Calculated density, density of states near the Fermi level and volume per atom of crystals that contain niobium

We report calculated density, density of states near the Fermi level and volume per atom for 9 crystals that contain niobium. Calculations used optB88-vdW in VASP 6.6.1. The mean atomic mass column is obtained from composition alone, not from the calculations.

```
crystal    structure  mean atomic mass (u)  density (g/cm³)  DOS within 0.2 eV of the Fermi level (states/eV per atom)  volume per atom (Å³)
NbVC2          P-6m2                 41.97             5.78                                                        0.6                 12.05
TiNbAl2      Heusler                 48.68             4.91                                                        1.0                 16.48
Ba2TiNbO6     P4/mmm                 51.14             6.28                                                        0.2                 13.52
ZrNb2C3        P-3m1                 52.18             7.31                                                        0.3                 11.85
ZrNb3N4        P-6m2                 53.25             8.00                                                        0.2                 11.06
NbMoN2          Pmm2                 54.22             8.44                                                        0.4                 10.67
NbSi            Cmmm                 60.50             6.21                                                        0.6                 16.18
HfNbN2         P-6m2                 74.85            10.78                                                        0.5                 11.53
Nb3In         P4/mmm                 98.38             8.56                                                        0.7                 19.08
```

A higher density is mostly accompanied by a higher mean atomic mass. Compared with NbSi, ZrNb2C3 has a higher density (7.31 g/cm³ against 6.21 g/cm³), while its mean atomic mass is lower (52.18 u against 60.50 u).

Density is the mean atomic mass divided by the volume per atom. For NbSi the volume per atom is 16.18 Å³, against 11.85 Å³ for ZrNb2C3, which makes NbSi less dense despite its heavier atoms. HfNbN2 has the highest density in the table (10.78 g/cm³), and TiNbAl2 has the lowest density (4.91 g/cm³).